Calculated formation energy, volume per atom and minimum direct gap of crystals of three elements

Listed here are formation energy, volume per atom and minimum direct gap for 7 crystals of three elements. They were obtained from calculations with SIESTA at the PBEsol+D3(BJ) level.

| crystal | structure | formation energy (eV/atom) | volume per atom (Å³) | minimum direct gap (eV) |
|---|---|---|---|---|
| AlIn2Sb3 | I-4m2 | −0.003 | 32.1 | 0.42 |
| ZnCdTe2 | P3m1 | −0.166 | 30.5 | 0.95 |
| ZnSnO2 | P2_1/m | −1.288 | 14.4 | 1.51 |
| MgZnO2 | P3m1 | −2.156 | 11.7 | 1.88 |
| CsPbF3 | cubic perovskite | −2.656 | 21.9 | 2.56 |
| LaLuO3 | P2_1/m | −3.744 | 13.9 | 4.00 |
| ZnSiO3 | R-3 | −2.452 | 8.9 | 4.45 |

AlIn2Sb3 has the largest volume per atom in this set (32.1 Å³). The smallest value is that of ZnSiO3 (8.9 Å³). A larger volume per atom mostly goes with a smaller minimum direct gap in this set. The tendency does not hold for CsPbF3 compared with ZnSnO2. With a larger volume per atom (21.9 Å³, against 14.4 Å³ for ZnSnO2), CsPbF3 has a larger minimum direct gap, 2.56 eV against 1.51 eV. The 4 crystals that contain oxygen have a mean volume per atom of 12.2 Å³. For the others the mean is 28.2 Å³.